We calculated the volume per atom and density of 14 crystals that contain selenium with vdW-DF-cx, using SIESTA 5.4.2, and the results are given below. The mean atomic mass was derived from the formula rather than computed.

| crystal | volume per atom (Å³) | mean atomic mass (u) | density (g/cm³) |
|---|---|---|---|
| SnSe2 (Ibam) | 32.275 | 92 | 4.7 |
| Mg4Te3Se (P3m1) | 32.175 | 70 | 3.6 |
| Sn2TeSe (Pmn2_1) | 29.589 | 111 | 6.2 |
| SnPbSeS (R3m) | 26.898 | 109 | 6.7 |
| CdHgSeS (Pmm2) | 26.747 | 106 | 6.6 |
| GeSnSeS (R3m) | 24.040 | 76 | 5.2 |
| WSnSe4 (P-6m2) | 22.672 | 103 | 7.5 |
| WMoSe4 (P-3m1) | 20.533 | 99 | 8.0 |
| Re3SnSe4S4 (Pmm2) | 20.496 | 93 | 7.6 |
| Mo2Se3S (P3m1) | 19.776 | 77 | 6.4 |
| WMo3Se2S6 (Pmm2) | 18.400 | 68 | 6.2 |
| NaNbSe2O7 (Cmcm) | 13.764 | 35 | 4.2 |
| NbCuSe2O7 (Cmcm) | 13.069 | 39 | 4.9 |
| H2SeO3 (P1) | 10.528 | 21 | 3.4 |

A larger volume per atom tended to go with a higher mean atomic mass. This did not hold for Mg4Te3Se and WSnSe4. Mg4Te3Se had a larger volume per atom (32.175 Å³, against 22.672 Å³ for WSnSe4), and yet its mean atomic mass was lower: 70 u against 103 u.

SnSe2 and CdHgSeS likewise departed from the tendency. With 32.275 Å³, SnSe2 had a larger volume per atom than CdHgSeS, which had 26.747 Å³, but the mean atomic mass of SnSe2 (92 u) was lower than that of CdHgSeS (106 u). The smallest volume per atom in the table belonged to H2SeO3 (10.528 Å³), the largest to SnSe2 (32.275 Å³). Taken as a group, the 3 crystals that contain oxygen averaged 12.454 Å³ in volume per atom, the remaining ones 24.873 Å³.